### Mean nearest-neighbour distance and density across crystals of two elements

Let's start with the table. It has 16 crystals of two elements, and the mean nearest-neighbour distance and density for each come from calculations with r2SCAN in VASP.

| crystal | structure | mean nearest-neighbour distance (Å) | density (g/cm³) |
|---|---|---|---|
| LiCl | rock salt | 2.5456 | 2.13 |
| RbO | zinc blende | 2.7262 | 2.70 |
| Si3Ge | R3m | 2.3647 | 3.15 |
| CsI3 | Pnma | 3.1576 | 4.26 |
| AlSe | rock salt | 2.7164 | 4.39 |
| CsZn2 | cubic Laves | 3.3486 | 4.88 |
| AgI | zinc blende | 2.8449 | 5.50 |
| BaSb2 | P2_1/m | 3.1292 | 5.82 |
| Ti5Ga4 | P6_3/mcm | 2.6373 | 6.01 |
| AlAg | Fd-3m | 2.8011 | 6.62 |
| CoAs3 | Im-3 | 2.3286 | 6.84 |
| LuY | WC type | 3.4829 | 6.99 |
| CaBi3 | Cu3Au type | 3.5184 | 8.99 |
| PtO2 | Pnnm | 2.0098 | 11.64 |
| Ta2Cu3 | I4/mmm | 2.6437 | 12.94 |
| CdAu | WC type | 2.8954 | 13.41 |

For density, the two ends are CdAu at 13.41 g/cm³ and LiCl at 2.13 g/cm³. If you try to match density against mean nearest-neighbour distance, nothing systematic comes out here.